In GPAW 26.7.0, with PBE, the distance to the site's neighbours and maximum atomic spin moment were calculated for 14 point defects in crystals that contain sulfur, and the table reports the results.

```
crystal	crystal structure	defect	mean distance to neighbours (Å)	max. spin moment of an atom (μB)
MnS	R-3m	Bi-doped, cell of 28 atoms	2.77	4.06
Ga2NiS4	–	Mn-doped, sheet, cell of 28 atoms	2.36	4.03
NaLiMn2S4	Pmm2	25% As	2.50	3.50
ScVSi2S2	P4mm	Cr-doped, cell of 24 atoms	2.60	2.20
MoS2	–	25% Fe, sheet	2.35	1.95
GaInS3	Cm	25% Ti	2.34	0.60
Li2CdSnS4	Pmn2_1	As-doped, cell of 32 atoms	2.66	0.29
S	P3_121	Bi-doped, cell of 27 atoms	2.56	0.27
MoSeS	–	14.3% Cl, sheet	2.53	0.24
ZnS	zinc blende	Ga-doped, cell of 32 atoms	2.49	0.21
Li4SiGeS6	Cm	Zn-doped, cell of 36 atoms	2.38	0.16
Al4Te2SeS	Pm	6.25% Sn, +0.5% biaxial strain in the (100) plane	2.74	0.15
In2CS	R3m	Ge-doped, cell of 28 atoms	1.95	0.13
Ge2Se3S	C2	Br-doped, +2% biaxial strain in the (100) plane, cell of 36 atoms	2.57	0.08
```

Of all entries, Bi-doped MnS shows the largest distance to the site's neighbours and Ge-doped In2CS the smallest, with 2.77 Å and 1.95 Å respectively. The maximum atomic spin moment gives no clear indication of the distance to the site's neighbours here.